**Films with (11-20) faces: density of states near the Fermi level and work function**

Each row is one of 7 films with (11-20) faces. The columns give the density of states near the Fermi level and work function. These were calculated in SIESTA with AM05. The crystal structures were relaxed beforehand with a different method, r2SCAN.

| crystal | crystal structure | film | DOS within 0.2 eV of the Fermi level (states/eV per atom) | work function (eV) |
|---|---|---|---|---|
| ScCu2N2Cl(11-20) | P-6m2 | 9.5 Å | 0.721 | 4.492 |
| Al3CuPt(11-20) | P3m1 | 6.3 Å | 0.327 | 4.399 |
| Nb2CS(11-20) | P6_3/mmc | 8.2 Å | 0.518 | 3.893 |
| TaAlSiC(11-20) | R3m | 7.6 Å | 0.205 | 3.850 |
| HfMoN2(11-20) | P-6m2 | 5.4 Å | 0.250 | 3.266 |
| Ti2GaC(11-20) | P6_3/mmc | 7.6 Å | 0.772 | 2.672 |
| Ba2N(11-20) | R-3m | 5.9 Å | 0.535 | 0.390 |

The work function is largest for ScCu2N2Cl(11-20) (4.492 eV) and smallest for Ba2N(11-20) (0.390 eV). The work function and the density of states near the Fermi level show no clear relation in this table.